This table holds 7 crystals of space group R3 that contain oxygen. Its columns give the mean nearest-neighbour distance, Young's modulus and Debye temperature. All values came from MACE-MPA-0 calculations in MACE.

| crystal | mean nearest-neighbour distance (Å) | Young's modulus (GPa) | elastic Debye temperature (K) |
|---|---|---|---|
| Cr2BiSbO6 | 2.101 | 74.51 | 283.6 |
| KLi3Nb4O12 | 1.979 | 88.00 | 406.0 |
| MnCdSn2O6 | 2.101 | 127.96 | 387.8 |
| ScCuSn2O6 | 2.058 | 147.23 | 443.5 |
| LuScO3 | 2.103 | 208.84 | 484.6 |
| Zn2SiSnO6 | 1.884 | 251.28 | 612.2 |
| Mg2SiGeO6 | 1.867 | 263.85 | 775.0 |

Of all the crystals, Mg2SiGeO6 reached the highest Debye temperature: 775.0 K. Cr2BiSbO6 had the lowest Debye temperature: 283.6 K. A higher Debye temperature generally went with a higher Young's modulus. This was a tendency, not a strict rule. An exception appeared with KLi3Nb4O12. Its Debye temperature of 406.0 K exceeded the 387.8 K of MnCdSn2O6. Its Young's modulus of 88.00 GPa was nonetheless lower than that of MnCdSn2O6, which was 127.96 GPa.